Table of volume per atom and formation energy, crystals of two elements

This table holds calculated volume per atom and formation energy for 13 crystals of two elements. The calculations used PET-OMAD-S as implemented in UPET 0.3.1.

| crystal | structure | volume per atom (Å³) | formation energy (eV/atom) |
|---|---|---|---|
| Mo2C | P-31m | 12.2 | -0.20 |
| GeSn | Amm2 | 22.7 | 0.11 |
| TiSe2 | P4_2/nmc | 20.6 | -0.78 |
| K3Bi2 | C2/c | 40.2 | -0.34 |
| Si5Sn | I-4m2 | 22.1 | 0.08 |
| ZrMo2 | cubic Laves | 17.8 | -0.12 |
| AgMo3 | P2/m | 15.6 | 0.34 |
| Pd3Ru | Cu3Au type | 14.2 | 0.22 |
| YBi | rock salt | 30.3 | -0.97 |
| SbAs | CsCl type | 21.9 | 0.27 |
| AlIn | P4/mmm | 21.1 | 0.16 |
| Si2Sn | C2/m | 24.2 | 0.10 |
| Pd3Si2 | P-3m1 | 14.8 | -0.54 |

No clear relation between the formation energy and the volume per atom is seen in this table. Range of the formation energy: from -0.97 eV/atom for YBi to 0.34 eV/atom for AgMo3.